### Point defects in crystals that contain molybdenum: gap between filled and empty levels and defect formation energy

We used GPAW with PBE+D3(BJ) to calculate the gap between filled and empty levels and defect formation energy of 14 point defects in crystals that contain molybdenum. The table shows the values.

```
crystal     crystal structure                                                                               defect  gap between filled and empty levels (eV)  defect formation energy (eV)
W4MoSe5S5                  Cm                                     S-on-Se antisite (site 4 of 5), cell of 30 atoms                                     0.861                          -0.6
W2Mo2SeS7                  Pm                                     W-on-Mo antisite (next to 6 S), cell of 24 atoms                                     0.805                           0.2
WMoSe4                  P-6m2        W-on-Mo antisite, +0.75% biaxial strain in the (0001) plane, cell of 24 atoms                                     0.781                           0.3
MoSeS                   P-6m2                                                   S-on-Se antisite, cell of 24 atoms                                     0.653                          -0.6
WMo3Se3S5                P3m1                                     S-on-Se antisite (site 2 of 3), cell of 36 atoms                                     0.608                          -0.5
Mo4Se3S5                 P3m1                                     Se-on-S antisite (site 4 of 5), cell of 36 atoms                                     0.563                           0.5
Mo2TeSe2S                P3m1         Te-on-S antisite, +1.6% biaxial strain in the (0001) plane, cell of 24 atoms                                     0.348                           0.8
W2Mo2Se5S3                 Pm                                           Se vacancy (site 2 of 5), cell of 23 atoms                                     0.233                           3.1
Mo2TeSeS2                P3m1                            S-on-Mo antisite (next to 3 S and 3 Se), cell of 24 atoms                                     0.000                           5.3
Mo2TeSe3                 P3m1                                   Se-on-Mo antisite (next to 6 Se), cell of 24 atoms                                     0.000                           4.7
WMoS4                     R3m                                                    Li interstitial, cell of 25 atoms                                     0.000                          -0.6
Mo2Se3S                  P3m1  Mo vacancy (next to 6 Se), −1% biaxial strain in the (0001) plane, cell of 23 atoms                                     0.000                           5.1
Mo4TeSe7                 P3m1                                           Mo vacancy (site 1 of 4), cell of 47 atoms                                     0.000                           3.8
WMoSe2S2                   Pm                                  Mo vacancy (next to 2 S and 4 Se), cell of 23 atoms                                     0.000                           5.5
```

- Crystals that contain tellurium (4 of them) have a mean gap between filled and empty levels of 0.087 eV, compared with 0.450 eV for the others.
- The defect formation energy tends to fall as the gap between filled and empty levels rises.
- The Se-on-S antisite in Mo4Se3S5 and the Li interstitial in WMoS4 go against this tendency. The gap between filled and empty levels of the Se-on-S antisite in Mo4Se3S5 is larger (0.563 eV against 0.000 eV), yet its defect formation energy is higher (0.5 eV against -0.6 eV).

The defects are neutral. Their energies are for atoms exchanged with the pure elements.